Table of ionisation energy, band gap and surface energy for films with (001) faces

All values in the table below are results of calculations with PBEsol in VASP 6.6.1. They give the ionisation energy, band gap and surface energy of 8 films with (001) faces.

| crystal | crystal structure | film | ionisation energy (eV) | band gap (eV) | surface energy (J/m²) |
|---|---|---|---|---|---|
| YCrO3(001) | Pnma | 10.4 Å | 3.9 | 0.43 | 1.7 |
| ScAlN2(001) | I4_1/amd | 4.2 Å | 3.7 | 1.08 | 1.5 |
| Ca2VN3(001) | C2/c | 5.7 Å | 4.3 | 1.56 | 1.2 |
| LiGaO2(001) | I4_1/amd | 10.7 Å | 5.6 | 1.54 | 1.2 |
| ZnO(001) | rock salt | 14.9 Å | 5.2 | 0.76 | 0.7 |
| MgSe(001) | rock salt | 16.3 Å | 5.3 | 1.85 | 0.4 |
| PbF2(001) | P4_12_12 | 12.1 Å | 6.5 | 4.14 | 0.3 |
| BaCl2(001) | Pnma | 4.7 Å | 7.8 | 5.72 | 0.2 |

With respect to the ionisation energy, the extremes are BaCl2(001) at 7.8 eV and ScAlN2(001) at 3.7 eV. Crystals with a higher surface energy tend to have a lower ionisation energy. An exception is LiGaO2(001) compared with ZnO(001). Although LiGaO2(001) has the higher surface energy, 1.2 J/m² against 0.7 J/m², its ionisation energy of 5.6 eV is higher than the 5.2 eV of ZnO(001).